## Lattice parameter c and elastic constant C44 in a set of crystals with the wurtzite structure

This table presents the lattice parameter c and elastic constant C44 of 7 crystals with the wurtzite structure. The values were computed with WC using SIESTA.

| crystal | c (Å) | C44 (GPa) |
|---|---|---|
| SiC | 5.072 | 154.02 |
| ZnS | 6.250 | 28.77 |
| InP | 6.857 | 26.08 |
| GaSb | 7.138 | 23.92 |
| AlSb | 7.185 | 23.17 |
| MgS | 6.440 | 17.79 |
| InSb | 7.603 | 16.22 |

A higher elastic constant C44 is usually accompanied by a smaller lattice parameter c in this table. Not every pair follows the trend. GaSb, whose elastic constant C44 is higher than that of MgS (23.92 GPa versus 17.79 GPa), has a lattice parameter c of 7.138 Å, which is larger than the 6.440 Å found for MgS. No monotonic trend in the elastic constant C44 appears down the group in the series AlSb 23.17 GPa, GaSb 23.92 GPa, InSb 16.22 GPa.